For 9 crystals that contain niobium, the mean nearest-neighbour distance and Debye temperature were computed with SevenNet using SevenNet-l3i5. The values are collected in the table below.

```
crystal      structure  mean nearest-neighbour distance (Å)  elastic Debye temperature (K)
TiNbN2           P-6m2                                2.176                         647.69
Zr2NbO6           Immm                                2.199                         536.80
TaNbCN              C2                                2.246                         528.20
TaNb3N4         P2_1/m                                2.145                         477.84
Ca2Nb2O7        Cmc2_1                                2.006                         463.03
Ba2NbInO6       P4/mmm                                2.215                         454.03
NbMo3             P2/m                                2.713                         287.93
Ta2NbAs2P           Pm                                2.556                         240.04
HfNb2      cubic Laves                                2.920                          90.87
```

Broadly speaking, Debye temperature and mean nearest-neighbour distance move in opposite directions: the crystals whose Debye temperature is higher mostly show a smaller mean nearest-neighbour distance. The tendency is not without exceptions. Thus Zr2NbO6 has a higher Debye temperature than Ca2Nb2O7 (536.80 K against 463.03 K), yet its mean nearest-neighbour distance is larger: 2.199 Å compared with 2.006 Å. The largest mean nearest-neighbour distance in the table, 2.920 Å, belongs to HfNb2, whereas Ca2Nb2O7 has the smallest, 2.006 Å.

It should be kept in mind that calculations like these cannot tell whether all of the crystals can be made. Several exist only on paper.